### Computed values of Fermi velocity, formation energy and density of states near the Fermi level for crystals of space group P4/mmm

The Fermi velocity, formation energy and density of states near the Fermi level of 8 crystals of space group P4/mmm were obtained from TM calculations run in VASP, and the results are tabulated here.

| crystal | mean Fermi velocity (×10⁵ m/s) | formation energy (eV/atom) | DOS within 0.2 eV of the Fermi level (states/eV per atom) |
|---|---|---|---|
| AlCu3 | 9.89 | -0.17 | 0.304 |
| AlCuPd2 | 7.07 | -0.60 | 0.190 |
| AlCuPt2 | 6.18 | -0.68 | 0.189 |
| NbPtRu2 | 4.61 | -0.41 | 0.760 |
| TiAl2Ni | 3.86 | -0.55 | 0.488 |
| TiAl2Co | 3.14 | -0.50 | 0.734 |
| NbCu2Pt | 2.97 | 0.02 | 1.215 |
| AlCuRh2 | 2.75 | -0.52 | 0.991 |

No crystal in the table had a Fermi velocity above that of AlCu3, which was 9.89 ×10⁵ m/s, or below that of AlCuRh2, which was 2.75 ×10⁵ m/s. In most cases, a higher Fermi velocity went with a lower density of states near the Fermi level. The tendency did not hold for AlCu3 and AlCuPt2. AlCu3 had a Fermi velocity of 9.89 ×10⁵ m/s and a density of states near the Fermi level of 0.304 states/eV per atom, while AlCuPt2 had 6.18 ×10⁵ m/s and 0.189 states/eV per atom, so the higher Fermi velocity came with the higher density of states near the Fermi level.